Computed lattice parameter b and minimum optical phonon frequency of crystals of space group P2 that contain oxygen

Using UPET and PET-OMAD-S, we determined the lattice parameter b and minimum optical phonon frequency of 10 crystals of space group P2 that contain oxygen. The table summarizes these results.

| crystal | b (Å) | min. optical phonon at Γ (cm⁻¹) |
|---|---|---|
| CdHgW2O8 | 5.9249 | 61 |
| CdCuW2O8 | 5.8715 | 70 |
| ZnCdW2O8 | 5.8358 | 71 |
| CaZnW2O8 | 5.8356 | 65 |
| ZnCuW2O8 | 5.7339 | 88 |
| MgZnW2O8 | 5.6966 | 92 |
| LiAlW2O8 | 5.5906 | 102 |
| TaAl2BiO8 | 5.5082 | 118 |
| TaAl2SbO8 | 5.4416 | 143 |
| TaVAl2O8 | 5.4186 | 134 |

The minimum optical phonon frequency tended to fall as the lattice parameter b rose. The tendency did not hold for CdCuW2O8 compared with CaZnW2O8: with a larger lattice parameter b (5.8715 Å against 5.8356 Å), CdCuW2O8 had a higher minimum optical phonon frequency, 70 cm⁻¹ against 65 cm⁻¹.

The 3 crystals that contain tantalum had a mean lattice parameter b of 5.4561 Å, compared with 5.7841 Å for the others. The extremes of the lattice parameter b were 5.9249 Å for CdHgW2O8 and 5.4186 Å for TaVAl2O8.